# Point defects in crystals that contain germanium: distance to the site's neighbours and change in volume per atom

For 10 point defects in crystals that contain germanium, we worked out the distance to the site's neighbours and change in volume per atom. The method was SevenNet-0+D3(BJ), and the program was SevenNet. The table shows the values.

```
crystal   crystal structure                      defect  mean distance to neighbours (Å)  change in volume (%)
ZnGeN2                  R3m   O-doped, cell of 28 atoms                            2.112                   2.3
Ge2SiN4               I-42d                      25% In                            2.082                   8.7
Si2GeO6                  C2                    12.5% Al                            1.751                   1.3
Mg2Ge          antifluorite  Ga-doped, cell of 48 atoms                            2.687                  -0.3
SiGe4Sn                P3m1   N-doped, cell of 36 atoms                            2.057                  -3.4
SiGe3O8                Cmmm  Bi-doped, cell of 24 atoms                            2.126                   6.8
Ge3N4                P6_3/m  Al-doped, cell of 28 atoms                            1.849                   0.5
Si3Ge3N8               Imm2   B-doped, cell of 28 atoms                            2.021                  -1.2
SiGeO4                   C2   N-doped, cell of 36 atoms                            1.816                   0.8
GeS2               P4_2/nmc  In-doped, cell of 54 atoms                            2.465                   1.4
```

In the table, the distance to the site's neighbours ranges from 1.751 Å for Si2GeO6 with 12.5% Al to 2.687 Å for Ga-doped Mg2Ge. So Ga-doped Mg2Ge has the largest distance to the site's neighbours and Si2GeO6 with 12.5% Al the smallest distance to the site's neighbours. There is no clear trend between change in volume per atom and distance to the site's neighbours in this set of crystals.